Point defects in crystals that contain oxygen: calculated gap between filled and empty levels and maximum atomic spin moment

We report the gap between filled and empty levels and maximum atomic spin moment of 10 point defects in crystals that contain oxygen. Every value results from a calculation with HSE06@PBE in GPAW. The crystal structures come from a prior relaxation with PBEsol.

```
crystal,crystal structure,defect,gap between filled and empty levels (eV),max. spin moment of an atom (μB)
ZnN2O6,Pa-3,"Au-doped, cell of 36 atoms",2.274,0.524
ZnWO4,P2/c,"F interstitial, cell of 25 atoms",2.842,0.417
LiAlO2,R-3m,"F interstitial, −0.75% biaxial strain in the (0001) plane, cell of 29 atoms",3.372,0.320
SnSiO4,C222_1,12.5% P,2.130,0.315
SiGeO4,Cmmm,"12.5% N, +1% biaxial strain in the (001) plane",2.423,0.308
MgTa2O6,Pmn2_1,"N-doped, cell of 36 atoms",2.045,0.256
LaYAl2O6,R32,"Pb-doped, cell of 40 atoms",1.101,0.242
Al2O3,R3m,"N-doped, cell of 35 atoms",2.208,0.242
ZrHf3O8,Pmm2,6.25% N,1.591,0.225
SiGeN2O,Cm,"Sb-doped, cell of 30 atoms",1.425,0.191
```

Au-doped ZnN2O6 has the largest maximum atomic spin moment in the table (0.524 μB), and Sb-doped SiGeN2O has the smallest maximum atomic spin moment (0.191 μB). A larger gap between filled and empty levels mostly goes with a larger maximum atomic spin moment in this set. The trend does not hold for the F interstitial in LiAlO2 and Au-doped ZnN2O6. Although the gap between filled and empty levels of the F interstitial in LiAlO2 is larger (3.372 eV against 2.274 eV), its maximum atomic spin moment is smaller (0.320 μB against 0.524 μB).